The numbers below are calculated, not measured. They give minimum direct gap, ionisation energy and electron affinity for 17 films that contain nitrogen, from LDA runs in CP2K. Before these runs, the structures were relaxed with a different method, PBEsol.

| crystal | crystal structure | film | minimum direct gap (eV) | ionisation energy (eV) | electron affinity (eV) |
|---|---|---|---|---|---|
| NaN3(100) | C2/m | 14.8 Å | 4.0 | 5.8 | 1.76 |
| YAlN2(11-20) | R-3m | 6.4 Å | 1.3 | 3.6 | 2.22 |
| ScAlN2(11-20) | P3m1 | 6.7 Å | 2.3 | 4.7 | 2.36 |
| ScAlGaN3(110) | I4mm | 8.6 Å | 1.5 | 4.5 | 2.94 |
| YScAlN3(11-20) | P3m1 | 4.8 Å | 0.6 | 3.7 | 3.17 |
| AlN(10-10) | wurtzite | 8.1 Å | 2.7 | 5.9 | 3.23 |
| Sc3AlInN5(110) | I4mm | 6.7 Å | 1.0 | 4.2 | 3.26 |
| YScInN3(110) | I4mm | 4.7 Å | 0.6 | 3.9 | 3.33 |
| AlGaPN(11-20) | P3m1 | 3.5 Å | 2.5 | 5.9 | 3.44 |
| Sc3Ga2N5(110) | I4/mmm | 6.6 Å | 0.8 | 4.3 | 3.55 |
| Sc3In2N5(110) | I4/mmm | 6.8 Å | 0.8 | 4.5 | 3.73 |
| B4PN3(010) | Cm | 6.8 Å | 2.5 | 5.9 | 3.87 |
| AlIn2P2N(11-20) | P3m1 | 3.8 Å | 1.9 | 5.8 | 4.02 |
| SiGeN2O(001) | P2_1 | 14.4 Å | 3.1 | 6.8 | 4.03 |
| AlIn2N3(100) | Cmc2_1 | 15.3 Å | 0.9 | 5.6 | 4.74 |
| In2PN(11-20) | P3m1 | 5.7 Å | 0.7 | 5.4 | 4.90 |
| GaInN2(010) | Cm | 5.0 Å | 0.6 | 5.7 | 5.09 |

A similar ionisation energy doesn't mean a similar minimum direct gap. NaN3(100) has 5.8 eV and AlGaPN(11-20) has 5.9 eV, yet their minimum direct gaps are 4.0 eV and 2.5 eV. There is a rough trend. A higher ionisation energy mostly comes with a larger minimum direct gap. Compare GaInN2(010) with YAlN2(11-20). GaInN2(010) has a higher ionisation energy (5.7 eV against 3.6 eV). Its minimum direct gap, though, is smaller: 0.6 eV against 1.3 eV.